## Films that contain silver and their surface energy and mean nearest-neighbour distance

For 10 films that contain silver, the surface energy and mean nearest-neighbour distance were calculated with PET-OMAD-S using UPET and are given below.

```
crystal          crystal structure    film  surface energy (J/m²)  mean nearest-neighbour distance (Å)
LiAgCl2(110)                P4/mmm  13.3 Å                  0.140                                2.589
AgCl(001)                rock salt  16.3 Å                  0.183                                2.695
NaAgBrCl(11-20)                R3m   4.1 Å                  0.216                                2.616
Li3Ag2(110)                 P4/mmm   6.7 Å                  0.659                                2.654
Ag2PdSn(11-20)                P3m1   6.1 Å                  0.772                                2.657
CuAg2Sn(010)                P2_1/m   4.5 Å                  0.834                                2.685
CdAg(110)                CsCl type   9.4 Å                  0.857                                2.874
Al3Ag(010)                    P2/c  11.5 Å                  0.901                                2.733
ZnAg3(111)              Cu3Au type   4.6 Å                  0.956                                2.786
MgAg3(100)                  I4/mmm  10.2 Å                  1.131                                2.841
```

A general tendency is observed for the surface energy and the mean nearest-neighbour distance to rise together. The tendency is not followed by Li3Ag2(110) and AgCl(001). Although the surface energy of Li3Ag2(110) is higher (0.659 J/m² against 0.183 J/m²), its mean nearest-neighbour distance is smaller than that of AgCl(001) (2.654 Å against 2.695 Å). The surface energy ranges from 0.140 J/m² for LiAgCl2(110) to 1.131 J/m² for MgAg3(100).